Computed mean nearest-neighbour distance and density of states near the Fermi level for crystals that contain aluminium

The table lists the mean nearest-neighbour distance and density of states near the Fermi level of 12 crystals that contain aluminium, calculated with LDA in VASP.

| crystal | mean nearest-neighbour distance (Å) | DOS within 0.2 eV of the Fermi level (states/eV per atom) |
|---|---|---|
| Nb3Al2Mo3 (Pmm2) | 2.558 | 0.879 |
| AlCuIr2 (P4/mmm) | 2.555 | 0.926 |
| AlGa3SbN3 (P3m1) | 2.012 | 0.169 |
| Al6CoCu (P-6m2) | 2.415 | 0.386 |
| TiTaAl6 (P4/mmm) | 2.680 | 0.274 |
| AlAgPbAs2 (Pmmm) | 2.648 | 0.373 |
| TaAlN (P4/nmm) | 2.281 | 0.356 |
| Al3Ir (P6_3/mmc) | 2.643 | 0.283 |
| Al2Cu3Ag3 (Pm) | 2.572 | 0.265 |
| Al6CuRu (P-6m2) | 2.473 | 0.370 |
| AlSbAsP (R3m) | 2.462 | 0.139 |
| NbCr2Al2MoC2 (P3m1) | 2.162 | 0.603 |

The density of states near the Fermi level and the mean nearest-neighbour distance show no clear relation in this table. The largest mean nearest-neighbour distance belongs to TiTaAl6 (2.680 Å), the smallest to AlGa3SbN3 (2.012 Å).